**Density and mean nearest-neighbour distance in a set of crystals that contain tungsten**

This table collects calculated density and mean nearest-neighbour distance for 11 crystals that contain tungsten, obtained with PBEsol in ABINIT. The column for mean atomic mass follows from the formula of each crystal and does not depend on the calculations.

| crystal | mean atomic mass (u) | density (g/cm³) | mean nearest-neighbour distance (Å) |
|---|---|---|---|
| W2C (Pbcn) | 127 | 17.034 | 2.10 |
| W2C (CdI2 type) | 127 | 16.991 | 2.12 |
| Ta2RuW (Heusler) | 162 | 16.824 | 2.75 |
| TaRuWMo (F-43m) | 140 | 15.108 | 2.72 |
| GaW3C (Pm-3m) | 127 | 15.043 | 2.23 |
| NbW (CsCl type) | 138 | 13.944 | 2.78 |
| TaNb2W (F-43m) | 138 | 13.464 | 2.80 |
| WSi (CsCl type) | 106 | 12.635 | 2.63 |
| WMo5 (P2/m) | 111 | 11.905 | 2.71 |
| ZrTi2WN4 (P-3m1) | 53 | 8.629 | 2.15 |
| WMoPb2O8 (I-4) | 69 | 7.706 | 1.92 |

- TaNb2W has the largest mean nearest-neighbour distance in the table, 2.80 Å, and WMoPb2O8 has the smallest, 1.92 Å.
- As a tendency, the mean nearest-neighbour distance increases with the mean atomic mass, so crystals with a higher mean atomic mass mostly show a larger mean nearest-neighbour distance.
- An exception is W2C (Pbcn), whose mean atomic mass of 127 u is higher than that of WSi (106 u), while its mean nearest-neighbour distance, 2.10 Å, is smaller than that of WSi, 2.63 Å.
- Likewise, W2C (CdI2 type) has a higher mean atomic mass than WMo5 (127 u and 111 u), while its mean nearest-neighbour distance is smaller, with 2.12 Å compared with 2.71 Å.